# Crystals of space group Cm: volumes per atom

This table holds calculated values for 15 crystals of space group Cm. It gives their volumes per atom. PBEsol in VASP 6.6.1 was used. The column for mean atomic mass follows directly from each formula.

```
crystal,mean atomic mass (u),volume per atom (Å³)
PbTeI6,137.03,37.55
InSe,96.90,25.78
Ge13Sn3,81.27,25.03
Ga2AsP,61.34,21.59
Ga4AsP3,55.84,20.95
Zn2AsP3,49.77,16.45
CoPt9Ir6,185.50,14.42
AlIn3N4,53.43,14.10
Ta3Au2AsO13,64.19,13.78
KTaO3,53.61,12.72
K8Ta5Nb3O24,47.01,12.72
Ga3InN4,47.50,12.32
Si8N8O3,20.25,12.04
GaAl3N4,25.84,10.68
SiC3,16.03,8.13
```

The largest value of the volume per atom is 37.55 Å³, for PbTeI6. The smallest is 8.13 Å³, for SiC3. Crystals with a larger volume per atom mostly have a higher mean atomic mass. Compare Ge13Sn3 and CoPt9Ir6. Ge13Sn3 has a larger volume per atom, 25.03 Å³ against 14.42 Å³. Yet its mean atomic mass is lower, 81.27 u against 185.50 u. Split the table into the 4 crystals that contain nitrogen and the rest. The mean volume per atom is 12.29 Å³ for the first group and 19.01 Å³ for the second.